## A table of maximum atomic spin moment and maximum gap near the Fermi level for point defects in crystals that contain aluminium

The table lists the maximum atomic spin moment and maximum gap near the Fermi level of 13 point defects in crystals that contain aluminium, all calculated with PBEsol in SIESTA 5.4.2.

| crystal | crystal structure | defect | max. spin moment of an atom (μB) | max. gap near the Fermi level (eV) |
|---|---|---|---|---|
| AlF3 | R-3c | Al vacancy, cell of 31 atoms | 0.438 | 7.19 |
| Sc5Al2N7 | I-4m2 | 14.3% C | 0.569 | 0.40 |
| AlGaIn2Sb4 | P-4m2 | Ti-doped, cell of 32 atoms | 0.974 | 0.24 |
| AlGaTe2 | – | Si-doped, sheet, cell of 36 atoms | 0.129 | 1.78 |
| ScZnAlO4 | R3m | Zn vacancy, cell of 27 atoms | 0.453 | 3.62 |
| AlInO3 | R3c | W-doped, cell of 40 atoms | 2.049 | 2.61 |
| LaAlO3 | R-3c | W-doped, cell of 40 atoms | 2.262 | 2.44 |
| GaAl3N4 | P-43m | C-doped, cell of 32 atoms | 0.373 | 2.53 |
| Al2O3 | Pbcn | Cd-doped, cell of 40 atoms | 0.199 | 4.47 |
| ScAlP2 | P3m1 | 5.56% Si | 0.411 | 0.82 |
| LaYAl2O6 | R32 | Al vacancy, cell of 39 atoms | 0.390 | 4.44 |
| AlP | Imm2 | P vacancy, −1% biaxial strain in the (110) plane, cell of 31 atoms | 0.233 | 1.07 |
| AlH3 | Fd-3m | H vacancy, cell of 63 atoms | 0.257 | 0.80 |

Of the crystals in the table, the Al vacancy in AlF3 has the largest maximum gap near the Fermi level, at 7.19 eV, while Ti-doped AlGaIn2Sb4 has the smallest, at 0.24 eV. Sorting the crystals by maximum atomic spin moment leaves their maximum gap near the Fermi level without any recognisable pattern.